### Table of density of states near the Fermi level, change in volume per atom and distance to the site's neighbours: point defects in crystals that contain nitrogen

This table holds calculated density of states near the Fermi level, change in volume per atom and distance to the site's neighbours for 11 point defects in crystals that contain nitrogen. The method was PBE, and the program was VASP.

| crystal | crystal structure | defect | DOS within 0.4 eV of the Fermi level (states/eV per atom) | change in volume (%) | mean distance to neighbours (Å) |
|---|---|---|---|---|---|
| Hf5C2N3 | C2/m | S-doped, cell of 30 atoms | 0.240 | 3.08 | 2.4736 |
| TaNb2CN2 | P3m1 | 12.5% Bi | 0.419 | 3.76 | 2.4573 |
| TiN | rock salt | P-doped, cell of 32 atoms | 0.445 | 3.93 | 2.3040 |
| TaNbCN | Pmm2 | 12.5% O | 0.492 | 0.07 | 2.2883 |
| Zr2NbN3 | P-3m1 | C-doped, cell of 24 atoms | 0.361 | 0.62 | 2.2863 |
| Zr3Hf2TaN6 | P3m1 | 16.7% Nb | 0.322 | -0.49 | 2.2512 |
| Zr3MoN4 | P-6m2 | Ti-doped, cell of 32 atoms | 0.542 | -1.28 | 2.2172 |
| ZrAlN2 | P-3m1 | 12.5% C | 0.235 | 1.97 | 2.2117 |
| TiNbN2 | Pmm2 | 12.5% C | 0.628 | 0.93 | 2.2073 |
| Ta3Cr3W2N4 | P4mm | 25% C | 0.402 | 0.77 | 2.1967 |
| CaGaN | P4/nmm | 12.5% Zn | 0.147 | -0.25 | 1.9044 |

No clear link between density of states near the Fermi level and distance to the site's neighbours appears here. TiNbN2 with 12.5% C has the highest density of states near the Fermi level in the table, 0.628 states/eV per atom. The lowest belongs to CaGaN with 12.5% Zn, with 0.147 states/eV per atom. Mean density of states near the Fermi level: 0.475 states/eV per atom for the 4 crystals that contain niobium, 0.333 states/eV per atom for the others.